On the minimum optical phonon frequency and lattice parameter a of crystals of space group Pm-3

The table below lists the minimum optical phonon frequency and lattice parameter a of 11 crystals of space group Pm-3, all calculated at the PET-OMat-S level with UPET.

| crystal | min. optical phonon at Γ (cm⁻¹) | a (Å) |
|---|---|---|
| Zr6ZnNi | 74.60 | 5.4516 |
| Nb6InSn | 65.49 | 5.3336 |
| Nb6ZnNi | 90.86 | 5.1446 |
| Ta6ZnNi | 76.11 | 5.1330 |
| AgPtW6 | 62.19 | 5.0579 |
| AlPtW6 | 88.66 | 5.0261 |
| CoAgMo6 | 88.71 | 4.9657 |
| AlGaMo6 | 135.40 | 4.9600 |
| V6SnSb | 93.82 | 4.9494 |
| Cr6InSi | 136.73 | 4.6704 |
| Mn6FePd | 122.89 | 4.5305 |

No crystal in the table exceeds Cr6InSi in minimum optical phonon frequency (136.73 cm⁻¹), and none falls below AgPtW6 (62.19 cm⁻¹). In most cases, the crystal with the larger lattice parameter a of a given pair is the one with the lower minimum optical phonon frequency. Compare Zr6ZnNi with AgPtW6: the lattice parameter a is larger for Zr6ZnNi (5.4516 Å, against 5.0579 Å), whereas the minimum optical phonon frequency is higher (74.60 cm⁻¹, against 62.19 cm⁻¹). Although the lattice parameter a of CoAgMo6, 4.9657 Å, is close to that of AlGaMo6, 4.9600 Å, their minimum optical phonon frequencies differ markedly, at 88.71 cm⁻¹ and 135.40 cm⁻¹.